## Effective hole mass and minimum direct gap of crystals of space group P3m1

For 10 crystals of space group P3m1, the effective hole mass and minimum direct gap were computed at the LAK level in VASP 6.6.1 and are listed here. The crystal structures had been relaxed with PBE+D3(BJ) before these calculations. The mean atomic mass was not a result of the calculations. It follows from the formula.

| crystal | hole mass (mₑ) | minimum direct gap (eV) | mean atomic mass (u) |
|---|---|---|---|
| BaGeCO | 2.364 | 1.391 | 59.5 |
| SrGeCO | 1.924 | 1.910 | 47.1 |
| Hf3PtSe5S3 | 0.971 | 1.331 | 101.8 |
| Hf3SnSe5S3 | 0.758 | 1.534 | 95.4 |
| Sn3Se2S4 | 0.758 | 1.758 | 71.4 |
| Mo2SeS3 | 0.733 | 1.420 | 61.2 |
| GaIn3TeSe3 | 0.405 | 0.765 | 97.3 |
| In4TeSeS2 | 0.369 | 0.873 | 91.2 |
| Ga4TeSeS2 | 0.273 | 1.040 | 68.7 |
| TiSn3SeS7 | 0.247 | 0.681 | 58.9 |

The largest effective hole mass in the table was found for BaGeCO, at 2.364 mₑ. The smallest effective hole mass was that of TiSn3SeS7, at 0.247 mₑ. As a tendency, a larger minimum direct gap went with a larger effective hole mass in this table. An exception to this was found in Sn3Se2S4 compared with BaGeCO: 1.758 eV against 1.391 eV for the minimum direct gap, which is larger for Sn3Se2S4, but 0.758 mₑ against 2.364 mₑ for the effective hole mass, which is smaller for Sn3Se2S4.